The band gap and surface energy of 11 films that contain arsenic were calculated with PBEsol by means of VASP 6.6.1. The values are reported in the table below.

| crystal | crystal structure | film | band gap (eV) | surface energy (J/m²) |
|---|---|---|---|---|
| NbAs(110) | I4_1md | 6.1 Å | 0.000 | 2.138 |
| NbAs2(110) | I4/mmm | 7.2 Å | 0.000 | 0.969 |
| SrPd2As2(100) | I4/mmm | 8.7 Å | 0.000 | 0.880 |
| NiAs(11-20) | NiAs type | 3.6 Å | 0.000 | 0.809 |
| SrAg2As2(100) | P4/nmm | 4.4 Å | 0.000 | 0.709 |
| MgCuAs(001) | P4/nmm | 6.2 Å | 0.000 | 0.664 |
| Ga4InAs5(11-20) | R3m | 6.1 Å | 0.212 | 0.663 |
| In3AsP2(100) | I-4m2 | 8.4 Å | 1.081 | 0.623 |
| Ga3Sb2As(100) | Imm2 | 6.3 Å | 0.000 | 0.613 |
| AlInBAs3(100) | Imm2 | 9.6 Å | 0.000 | 0.583 |
| ZnPtAs2(11-20) | R3m | 6.0 Å | 0.000 | 0.479 |

For these crystals, knowledge of the band gap gives no clear indication of the surface energy. The surface energy ranges from 0.479 J/m² for ZnPtAs2(11-20) to 2.138 J/m² for NbAs(110).